### Surface energy and mean nearest-neighbour distance across a set of films with (11-20) faces that contain sulfur

The table below gives the surface energy and mean nearest-neighbour distance of 11 films with (11-20) faces that contain sulfur, calculated with PET-OMat-S in UPET 0.3.1.

| crystal | crystal structure | film | surface energy (J/m²) | mean nearest-neighbour distance (Å) |
|---|---|---|---|---|
| BaHfS3(11-20) | P3m1 | 6.7 Å | −0.06 | 2.5340 |
| CdPbTeS(11-20) | R3m | 4.2 Å | 0.07 | 2.6262 |
| KScTeS(11-20) | R3m | 4.1 Å | 0.20 | 2.7274 |
| InAgS2(11-20) | P3m1 | 6.1 Å | 0.22 | 2.4497 |
| ZnCd3Se2S2(11-20) | R3m | 8.2 Å | 0.23 | 2.4882 |
| CdHgS2(11-20) | R3m | 10.5 Å | 0.26 | 2.5308 |
| PbS(11-20) | P6_3mc | 8.2 Å | 0.27 | 2.7026 |
| MgZn3Se2S2(11-20) | P3m1 | 10.0 Å | 0.30 | 2.3848 |
| MgCdSeS(11-20) | P3m1 | 8.3 Å | 0.35 | 2.4802 |
| MgZn4Se4S(11-20) | R3m | 6.1 Å | 0.36 | 2.4074 |
| Ga4CdAs4S(11-20) | R3m | 6.0 Å | 0.53 | 2.4449 |

Here surface energy and mean nearest-neighbour distance tend to go in opposite directions: where the surface energy is higher, the mean nearest-neighbour distance is mostly smaller. The tendency does not hold everywhere. Take PbS(11-20) and InAgS2(11-20): PbS(11-20) has the higher surface energy, 0.27 J/m² against 0.22 J/m², but its mean nearest-neighbour distance of 2.7026 Å is larger than the 2.4497 Å of InAgS2(11-20). The largest mean nearest-neighbour distance in the table belongs to KScTeS(11-20), at 2.7274 Å, and the smallest to MgZn3Se2S2(11-20), at 2.3848 Å.